Calculated birefringence and band gap of crystals of space group R3c

This table gives birefringence and band gap for 14 crystals of space group R3c. Calculations done in the unnamed plane-wave code at the PBEsol level.

```
crystal,"birefringence, extraordinary less ordinary index",band gap (eV)
ZnGeO3,-0.0216,1.665
GaInC3N6,0.6847,2.029
SrTiO3,-0.0326,2.129
CdTiO3,-0.1740,2.540
YInO3,-0.0535,2.665
NaTaO3,0.0068,2.799
AlBiO3,-0.0619,2.819
CaTiO3,-0.0945,2.849
MgTiO3,-0.1145,3.474
LiNbO3,-0.0397,3.502
ZnSiO3,-0.0276,3.724
SrZrO3,-0.0337,3.742
ScGaO3,-0.0519,3.905
MgSiO3,0.0060,5.421
```

No clear link between birefringence and band gap in this table. Band gap along one group of the periodic table: MgTiO3 3.474 eV, CaTiO3 2.849 eV, SrTiO3 2.129 eV. Steady fall. Band gap runs from 1.665 eV for ZnGeO3 up to 5.421 eV for MgSiO3.